For 17 films that contain oxygen, the minimum direct gap, ionisation energy and electron affinity were calculated with RPBE using SIESTA and are given below. The structures used here were obtained from an earlier relaxation with PBEsol.

| crystal | crystal structure | film | minimum direct gap (eV) | ionisation energy (eV) | electron affinity (eV) |
|---|---|---|---|---|---|
| Al4SiO8(001) | C2/m | 14.8 Å | 2.699 | 6.4 | 3.7 |
| NbGaO4(010) | Cmmm | 10.0 Å | 1.654 | 7.0 | 5.3 |
| YNbO4(001) | P2/c | 7.9 Å | 3.673 | 6.8 | 3.2 |
| KBrO4(001) | I4_1/a | 13.0 Å | 3.217 | 7.2 | 4.0 |
| TiO2(010) | P2_1/c | 7.3 Å | 1.936 | 5.3 | 3.4 |
| LaCuSeO(100) | P4/nmm | 4.0 Å | 1.455 | 3.7 | 2.4 |
| LiAlO2(001) | P4_12_12 | 11.0 Å | 4.017 | 6.2 | 2.2 |
| InCu3O2(0001) | R-3m | 13.0 Å | 0.301 | 4.1 | 3.8 |
| NbVO5(010) | Cm | 7.4 Å | 2.006 | 6.6 | 4.7 |
| Al2O3(10-11) | R-3c | 3.9 Å | 3.620 | 6.9 | 3.4 |
| Ga2O3(100) | C2/m | 6.0 Å | 2.362 | 6.9 | 4.5 |
| ScPO4(110) | I4_1/amd | 9.3 Å | 4.206 | 7.6 | 3.4 |
| TaCuO3(11-20) | R-3c | 5.2 Å | 2.163 | 5.4 | 3.3 |
| Ti3Zn2O8(0001) | R-3m | 9.4 Å | 2.623 | 6.5 | 4.0 |
| Nb2O5(100) | C2/m | 12.9 Å | 2.178 | 5.4 | 4.2 |
| SiO2(100) | P2_1 | 4.4 Å | 5.785 | 8.3 | 2.5 |
| AlIn2Cu3O6(100) | C2/m | 5.1 Å | 1.252 | 5.2 | 4.1 |

Among these crystals, the minimum direct gap of SiO2(100) is largest, at 5.785 eV. That of InCu3O2(0001) is smallest, at 0.301 eV. A larger minimum direct gap mostly goes with a higher ionisation energy. Compared with NbGaO4(010), LiAlO2(001) has a larger minimum direct gap, 4.017 eV against 1.654 eV, and nevertheless a lower ionisation energy, 6.2 eV against 7.0 eV.